The data cover 16 films with (110) faces that contain phosphorus. For each one the table gives the electron affinity and minimum direct gap. We calculated them with PBEsol, using VASP.

<table>
<tr><th>crystal</th><th>crystal structure</th><th>film</th><th>electron affinity (eV)</th><th>minimum direct gap (eV)</th></tr>
<tr><td>Li4PC2N3(110)</td><td>Amm2</td><td>4.0 Å</td><td>1.6</td><td>3.367</td></tr>
<tr><td>In5Sb3P2(110)</td><td>–</td><td>12 Å, P at the surface</td><td>4.4</td><td>0.312</td></tr>
<tr><td>AlP(110)</td><td>zinc blende</td><td>5.8 Å</td><td>5.3</td><td>0.517</td></tr>
<tr><td>Sr2InPO6(110)</td><td>Fm-3m</td><td>10.9 Å</td><td>5.0</td><td>0.241</td></tr>
<tr><td>SrCaPBr(110)</td><td>–</td><td>9 Å, Ca at the surface</td><td>2.8</td><td>0.528</td></tr>
<tr><td>CdSnP2(110)</td><td>I-42d</td><td>6.3 Å</td><td>4.9</td><td>0.651</td></tr>
<tr><td>BeSnP2(110)</td><td>I-42d</td><td>7.6 Å</td><td>4.6</td><td>1.049</td></tr>
<tr><td>YInP2(110)</td><td>–</td><td>8 Å, Y at the surface</td><td>3.9</td><td>0.684</td></tr>
<tr><td>In2SbP(110)</td><td>–</td><td>9 Å, P at the surface</td><td>4.3</td><td>0.511</td></tr>
<tr><td>Al2SbP(110)</td><td>–</td><td>9 Å, P at the surface</td><td>4.4</td><td>0.689</td></tr>
<tr><td>BaLi4P2(110)</td><td>I4_1/amd</td><td>6.6 Å</td><td>2.2</td><td>1.073</td></tr>
<tr><td>BPC2(110)</td><td>P222_1</td><td>8.6 Å</td><td>4.7</td><td>0.355</td></tr>
<tr><td>Si4PN3O2(110)</td><td>–</td><td>9 Å, P at the surface</td><td>3.9</td><td>1.953</td></tr>
<tr><td>Al3Sb2P(110)</td><td>–</td><td>13 Å, P at the surface</td><td>4.4</td><td>0.519</td></tr>
<tr><td>LuPO4(110)</td><td>I4_1/amd</td><td>7.2 Å</td><td>3.0</td><td>4.556</td></tr>
<tr><td>GaInP2(110)</td><td>Pmn2_1</td><td>10.7 Å</td><td>3.5</td><td>1.303</td></tr>
</table>

The table shows a trend. Where the minimum direct gap is larger, the electron affinity is mostly smaller. CdSnP2(110) is an exception. Its minimum direct gap is larger than that of In5Sb3P2(110) (0.651 eV against 0.312 eV). Yet its electron affinity is larger: 4.9 eV against 4.4 eV.